**Calculated effective electron mass, effective hole mass and minimum direct gap of crystals that contain tin**

The table gives effective electron mass, effective hole mass and minimum direct gap for 7 crystals that contain tin, calculated with PBEsol in GPAW. Crystal structures were relaxed with PBE before these calculations. Mean atomic mass is not a calculated result. It follows from the formula.

```
crystal             electron mass (mₑ)  hole mass (mₑ)  minimum direct gap (eV)  mean atomic mass (u)
CsSnI3 (P4/mbm)                  0.118             0.1                    0.557                   126
Si7Sn (I-42m)                    0.260             0.2                    0.537                    39
Li2Cu2SnS4 (I-42m)               0.106             0.2                    0.303                    43
GeSnN2 (Ima2)                    0.266             0.6                    1.496                    55
ZrHfSnO6 (P3m1)                  0.648             1.0                    2.929                    54
SnO2 (rutile)                    0.161             1.4                    0.579                    50
ZnCdSn2O6 (R3)                   0.158             2.5                    1.097                    51
```

Crystals with a larger minimum direct gap mostly have a larger effective electron mass as well. One exception: ZnCdSn2O6 has a larger minimum direct gap than Si7Sn, 1.097 eV against 0.537 eV, but a smaller effective electron mass, 0.158 mₑ against 0.260 mₑ. The minimum direct gap ranges from 0.303 eV for Li2Cu2SnS4 to 2.929 eV for ZrHfSnO6.

Some of these crystals exist only on paper. Calculations of this sort do not show whether they can all be made.